# Computed electron affinity, band gap and surface energy in films that contain mercury

The following table gives the electron affinity, band gap and surface energy of 7 films that contain mercury. Every value in it was calculated with PBEsol in Quantum ESPRESSO.

| crystal | crystal structure | film | electron affinity (eV) | band gap (eV) | surface energy (J/m²) |
|---|---|---|---|---|---|
| Zn4HgTe5(11-20) | R3m | 6.5 Å | 3.72 | 1.435 | 0.3 |
| MgHgO2(11-20) | P3m1 | 8.4 Å | 5.11 | 0.945 | 0.6 |
| ZnHgSe2(10-10) | P6_3mc | 3.6 Å | 4.47 | 0.911 | 0.2 |
| ZnHgSeS(11-20) | R3m | 6.1 Å | 4.40 | 1.264 | 0.3 |
| MgHg4S5(100) | I-4m2 | 4.1 Å | 4.32 | 1.328 | 0.3 |
| CdHgS2(11-20) | P3m1 | 4.2 Å | 4.02 | 1.845 | 0.3 |
| Cd2HgSeS2(11-20) | P3m1 | 8.4 Å | 4.53 | 1.171 | 0.3 |

Where the band gap is larger, the electron affinity is mostly smaller. Compare MgHgO2(11-20) and ZnHgSe2(10-10). The band gap is 0.945 eV for MgHgO2(11-20) and 0.911 eV for ZnHgSe2(10-10), the electron affinity 5.11 eV and 4.47 eV. Here the crystal with the larger band gap has the larger electron affinity, contrary to the trend.

At one end of the range in band gap stands CdHgS2(11-20) with 1.845 eV, at the other ZnHgSe2(10-10) with 0.911 eV. Splitting the table into the 4 crystals that contain sulfur and the rest, I find mean values of band gap of 1.402 eV and 1.097 eV.